### Crystals of four elements: calculated band gap on the k-point mesh, volume per atom and formation energy

We calculated the band gap on the k-point mesh, volume per atom and formation energy for 16 crystals of four elements and collected the results in the table below. The method was PBE+U, and the program was VASP. A gap below 0.1 eV counts as zero.

| crystal | structure | gap on the k-point mesh (eV) | volume per atom (Å³) | formation energy (eV/atom) |
|---|---|---|---|---|
| EuInBiSb | P6/mmm | 0.0 | 32.6 | −0.39 |
| BaMnAgF6 | Cc | 1.1 | 18.0 | −2.92 |
| K3VNiO4 | Cmcm | 2.0 | 17.8 | −1.65 |
| Na3MnAgO3 | Cc | 0.5 | 16.9 | −1.37 |
| Cs3MnNi2F9 | P6_3/mmc | 4.8 | 16.5 | −2.76 |
| Rb2FeSi2O6 | C222_1 | 2.7 | 16.4 | −2.67 |
| TlFePO4 | C2/c | 3.6 | 16.2 | −2.13 |
| SrCrGe3O9 | Cc | 1.3 | 14.3 | −2.28 |
| Na2MnSi2O6 | Fdd2 | 2.9 | 13.8 | −2.75 |
| Ti2Nb6MnO21 | Cm | 0.4 | 13.8 | −2.99 |
| Ba4HfV3O12 | Cmmm | 0.1 | 13.4 | −3.08 |
| Zn2In2Co2O7 | P6_3/mmc | 0.5 | 13.2 | −1.65 |
| NaTi2NiF11 | C2/m | 3.7 | 13.0 | −3.36 |
| BaLuV2O6 | Cmmm | 0.1 | 12.0 | −3.00 |
| Fe2CoBO5 | P-1 | 1.7 | 11.3 | −1.87 |
| VCr2GaO6 | C2 | 2.1 | 10.3 | −2.36 |

In this set of crystals, the band gap on the k-point mesh told us little about the formation energy. We saw no clear pattern between them.